Each row gives one of 6 films with (100) faces that contain bismuth. The columns hold the minimum direct gap, electron affinity and ionisation energy, as calculated with PBE in CP2K. Structures were relaxed beforehand with PBEsol.

```
crystal        crystal structure   film  minimum direct gap (eV)  electron affinity (eV)  ionisation energy (eV)
TaBiTe4(100)              Pmn2_1  3.9 Å                    1.931                    3.62                    5.44
AlGa2Bi3(100)              I-4m2  4.5 Å                    0.694                    3.76                    4.45
AlGa4Bi5(100)               Imm2  9.0 Å                    0.356                    3.85                    4.04
AgBiTeO(100)              P4/nmm  4.1 Å                    0.860                    3.79                    4.31
Bi2Se2O(100)              P4/nmm  4.0 Å                    1.112                    4.54                    5.62
BiVO4(100)                P4/nbm  5.6 Å                    2.436                    5.18                    7.62
```

Sorting by ionisation energy roughly sorts by minimum direct gap in the same direction. The match is not exact. AlGa2Bi3(100) and AgBiTeO(100) do not fit the tendency. The ionisation energy is 4.45 eV for AlGa2Bi3(100) and 4.31 eV for AgBiTeO(100). The minimum direct gap is 0.694 eV for AlGa2Bi3(100) and 0.860 eV for AgBiTeO(100), so the minimum direct gap of AlGa2Bi3(100) is smaller. The minimum direct gap ranges from 0.356 eV for AlGa4Bi5(100) to 2.436 eV for BiVO4(100).